The table below lists the formation energy, density and volume per atom of 13 crystals that contain gallium, all of which were calculated with PBEsol in VASP.

| crystal | structure | formation energy (eV/atom) | density (g/cm³) | volume per atom (Å³) |
|---|---|---|---|---|
| GaFeAs2O6 | R3 | -1.351 | 4.845 | 12.7 |
| Ga2AgAuO4 | P-6m2 | -1.288 | 8.821 | 12.0 |
| ZnGaAuO4 | R3m | -1.030 | 7.998 | 11.7 |
| ScGa2 | cubic Laves | -0.563 | 6.032 | 16.9 |
| GaIn2N3 | Cmc2_1 | -0.217 | 6.767 | 14.0 |
| Ga4In4SbAs6P | Pm | -0.192 | 5.383 | 25.8 |
| Li2MgGa | P6_3/mmc | -0.157 | 2.394 | 18.7 |
| Ga5In2Sb5As2 | Cm | -0.124 | 5.591 | 28.4 |
| GaIn4N5 | Imm2 | -0.115 | 6.809 | 14.6 |
| AlGa2In3Sb6 | C2 | -0.084 | 5.428 | 31.7 |
| GaN | NiAs type | -0.053 | 7.212 | 9.6 |
| GaIn2N3 | Cmcm | -0.036 | 7.005 | 13.5 |
| Al3GaIn6B2Sb12 | P1 | 0.094 | 5.427 | 29.6 |

The volume per atom and the density broadly move in opposite directions, so that crystals whose volume per atom is larger usually have a lower density. An exception to the trend appears when ScGa2 is compared with GaFeAs2O6. The volume per atom of ScGa2, 16.9 Å³, is larger than that of GaFeAs2O6, 12.7 Å³, and still its density is higher, 6.032 g/cm³ against 4.845 g/cm³. The higher density of ScGa2 compared with GaFeAs2O6 comes despite its larger volume per atom. It follows from the mean atomic mass, which is 61 u for ScGa2 and only 37 u for GaFeAs2O6, and since density is mass over volume per atom, this is the whole explanation.